Values of ionisation energy and surface energy are given for 8 films with (110) faces. All were calculated with PBEsol in Quantum ESPRESSO.

| crystal | crystal structure | film | ionisation energy (eV) | surface energy (J/m²) |
|---|---|---|---|---|
| ZnO(110) | rock salt | 9.1 Å | 5.2 | 1.6 |
| CaH2(110) | fluorite | 5.7 Å | 3.1 | 0.7 |
| CdS(110) | zinc blende | 4.2 Å | 5.9 | 0.4 |
| ZnCdTe2(110) | I-42d | 11.1 Å | 5.2 | 0.3 |
| InTe(110) | C2/m | 16.6 Å | 5.1 | 0.3 |
| RbBr(110) | rock salt | 7.3 Å | 5.3 | 0.2 |
| Hg2SeS(110) | Pmc2_1 | 3.7 Å | 5.3 | 0.2 |
| CuBr(110) | zinc blende | 3.9 Å | 4.7 | 0.1 |

Across the table, the ionisation energy ranges from 3.1 eV for CaH2(110) to 5.9 eV for CdS(110). Sorting the entries by surface energy does not bring the ionisation energy into any clear order.